**Formation energy, maximum zone-centre phonon frequency without LO shift and elastic constant C12 for a set of crystals that contain hafnium**

The values below are calculated, not measured. They give the formation energy, maximum zone-centre phonon frequency without LO shift and elastic constant C12 of 13 crystals that contain hafnium, from PBE runs in the unnamed code.

```
crystal       structure  formation energy (eV/atom)  max. phonon at Γ, no LO shift (cm⁻¹)  C12 (GPa)
HfO2           P4_2/nmc                     −3.4073                                647.74        226
KYHf2O6           Fm-3m                     −2.9767                                867.26         74
KHf2TiO6          Fm-3m                     −2.4367                                868.51         64
HfTiPb2O6          P4mm                     −2.4031                                744.68         69
Zr3Hf2N5           R-3m                     −1.7072                                507.23        141
ZrHfN2           P4/nmm                     −1.6969                                500.47        206
ZrHf5N6           P-62m                     −1.6438                                631.44        142
HfPtSi     half-Heusler                     −0.9937                                249.90        129
CaMgHf2P4        P4/mmm                     −0.9681                                399.08         32
HfNbC2           P4/mmm                     −0.7987                                610.29        167
HfTaN            P4/nmm                     −0.7126                                491.78        160
HfNbAlC           P-3m1                     −0.6427                                610.60         74
Hf2Si2PI           P4mm                     −0.6141                                318.56         46
```

The elastic constant C12 is highest for HfO2 (226 GPa) and lowest for CaMgHf2P4 (32 GPa). The elastic constant C12 does not follow the formation energy in any clear way here. The elastic constant C12 averages 162 GPa over the 4 crystals that contain nitrogen. Over the other crystals it averages 98 GPa.